This table gives the volume per atom and formation energy of 17 crystals that contain magnesium. The values are results of calculations with SevenNet-l3i5 in SevenNet. One column differs in kind. The mean atomic mass follows from the formula and is not a calculated result.

| crystal | structure | mean atomic mass (u) | volume per atom (Å³) | formation energy (eV/atom) |
|---|---|---|---|---|
| Mg3CdCo2Te6 | Pm | 89 | 30.557 | -0.3650 |
| Mg3Bi2 | P-3m1 | 98 | 28.897 | -0.1891 |
| Mg6TeSe2S3 | P4/mmm | 44 | 20.379 | -1.1814 |
| MgSc3O | Pm-3m | 35 | 18.043 | -1.3517 |
| MgZrAlRu | F-43m | 61 | 17.317 | -0.2807 |
| YMg2TaO6 | P4/mmm | 41 | 14.127 | -2.2395 |
| Mg2Ge5SnO8 | Pm | 41 | 13.984 | -1.4285 |
| LuMg2TaO6 | P4/mmm | 50 | 13.529 | -2.4014 |
| Mg3CdF8 | P2/m | 28 | 12.508 | -3.2109 |
| MgZn2O3 | Imm2 | 34 | 12.348 | -1.8288 |
| MgZnO2 | Pmm2 | 30 | 12.332 | -2.0200 |
| Mg2ZnO3 | P-6m2 | 27 | 11.538 | -2.2319 |
| MgTi2GeO6 | R3 | 29 | 11.410 | -2.5238 |
| MgNi3C | Pm-3m | 42 | 11.080 | -0.1935 |
| MgZn3O4 | Pm-3m | 36 | 10.085 | -1.6487 |
| Mg3Zn2O5 | R-3m | 28 | 9.865 | -2.1395 |
| Mg2ZnO3 | C2/m | 27 | 9.839 | -2.2375 |

The mean atomic mass and the volume per atom tend to rise together. Where the mean atomic mass is higher, the volume per atom is mostly larger too. MgZn3O4 is an exception. Its mean atomic mass is higher than that of Mg3CdF8 (36 u against 28 u). Yet its volume per atom, 10.085 Å³, is smaller than that of Mg3CdF8, 12.508 Å³.

LuMg2TaO6 and MgSc3O also run against the tendency. With 50 u, the mean atomic mass of LuMg2TaO6 is higher than the 35 u of MgSc3O. The volume per atom of LuMg2TaO6, at 13.529 Å³, is smaller than that of MgSc3O, at 18.043 Å³. The mean volume per atom is 12.464 Å³ among the 11 crystals that contain oxygen. It is 20.123 Å³ among all other entries.